# Table of lattice parameter c and volume per atom for crystals of space group P-6 that contain silicon

For 9 crystals of space group P-6 that contain silicon, the table gives the lattice parameter c and volume per atom as calculated with r2SCAN in the unnamed plane-wave code. The mean atomic mass is not a result of the calculations but follows directly from the formula.

| crystal | c (Å) | volume per atom (Å³) | mean atomic mass (u) |
|---|---|---|---|
| Zr3V2Ru3Si | 4.02 | 16.44 | 78.54 |
| Pt6SiGe2 | 3.58 | 15.20 | 149.31 |
| Ti6GaSiB | 3.30 | 14.92 | 43.98 |
| Ta3Co3SiGe2 | 3.67 | 13.64 | 99.22 |
| Ti3Ni3SiGe2 | 3.70 | 13.47 | 54.78 |
| Hf3Si3N8 | 3.15 | 13.44 | 52.27 |
| Ti3Co3SiGe2 | 3.75 | 13.22 | 54.86 |
| Si3Ge3N8 | 2.99 | 11.31 | 29.59 |
| Fe6SiGeB | 2.97 | 11.04 | 49.62 |

Crystals with a higher mean atomic mass tend to have a larger lattice parameter c as well, though not without exception. Pt6SiGe2 and Ti3Co3SiGe2 go against this tendency: Pt6SiGe2 has the higher mean atomic mass of the two (149.31 u against 54.86 u), yet its lattice parameter c, 3.58 Å, is smaller than that of Ti3Co3SiGe2, 3.75 Å. With 4.02 Å, Zr3V2Ru3Si has the largest lattice parameter c of all, while the lattice parameter c of Fe6SiGeB, 2.97 Å, is the smallest in the table. Calculations of this kind do not show whether all of these crystals can be made, and some of them exist only on paper.